**Crystals of space group P4/mmm: c-axis product of resistivity and mean free path and mean nearest-neighbour distance**

11 crystals of space group P4/mmm were calculated with PBEsol in Quantum ESPRESSO 7.5. The table gives their c-axis product of resistivity and mean free path and mean nearest-neighbour distance.

| crystal | c-axis product of resistivity and mean free path (×10⁻¹⁶ Ω m²) | mean nearest-neighbour distance (Å) |
|---|---|---|
| Co3Pd | 8.19 | 2.464 |
| Ru2SiGe | 17.93 | 2.545 |
| ZnPt | 7.85 | 2.649 |
| Ti2GaCu | 20.10 | 2.679 |
| Ti2CuAg | 11.19 | 2.679 |
| TiTaW2 | 4.53 | 2.751 |
| TiGa2Ag | 9.82 | 2.773 |
| TaAl3 | 17.47 | 2.780 |
| TiAl2Ag | 10.11 | 2.782 |
| AlPb | 6.75 | 3.188 |
| RbBi | 72.14 | 3.496 |

C-axis product of resistivity and mean free path and mean nearest-neighbour distance look unrelated across these entries.